Table of lattice parameter b and volume per atom for crystals of space group Cm that contain phosphorus

Calculations with vdW-DF-cx in SIESTA were carried out for 6 crystals of space group Cm that contain phosphorus, and the resulting lattice parameter b and volume per atom are collected in the table. The mean atomic mass in the table is not a result of the calculations but follows directly from the formula.

| crystal | b (Å) | mean atomic mass (u) | volume per atom (Å³) |
|---|---|---|---|
| GaAlP2 | 3.886 | 39.7 | 20.92 |
| In6Sb3As2P | 4.475 | 102.9 | 31.72 |
| TaWMoP3 | 3.246 | 92.3 | 14.86 |
| TaVWP3 | 3.223 | 84.8 | 14.55 |
| In4B2Sb2AsP3 | 3.398 | 74.4 | 21.75 |
| AlIn3P4 | 4.119 | 61.9 | 24.73 |

Volume per atom and lattice parameter b follow each other loosely: the crystals with a larger volume per atom are mostly those with a larger lattice parameter b. A counterexample is given by In4B2Sb2AsP3 and GaAlP2. Although In4B2Sb2AsP3 has the larger volume per atom (21.75 Å³ against 20.92 Å³), a smaller lattice parameter b is obtained for it (3.398 Å against 3.886 Å). In terms of lattice parameter b, In6Sb3As2P comes out on top with 4.475 Å, and TaVWP3 at the bottom with 3.223 Å. The 3 crystals that contain indium have a mean lattice parameter b of 3.997 Å. For the remaining crystals it is 3.452 Å.